The table lists the linear thermal expansion coefficient at 300 K and density of 8 crystals of space group P2_13, which we calculate with PBEsol in VASP.

```
crystal  linear thermal expansion at 300 K (×10⁻⁶/K)  density (g/cm³)
SnSO                                               9            5.894
PdSbS                                              9            7.391
AlPd                                              10            7.762
TcSi                                               6            7.916
HfSO                                               5            8.435
IrSbS                                              6           10.506
ReSi                                               6           13.164
OsSi                                               4           13.539
```

The density tends to fall as the linear thermal expansion coefficient at 300 K rises: where the linear thermal expansion coefficient at 300 K is larger, the density is mostly lower. The tendency does not hold for ReSi and HfSO. Although ReSi has the larger linear thermal expansion coefficient at 300 K of the two, 6 ×10⁻⁶/K against 5 ×10⁻⁶/K, its density of 13.164 g/cm³ is higher than the 8.435 g/cm³ of HfSO.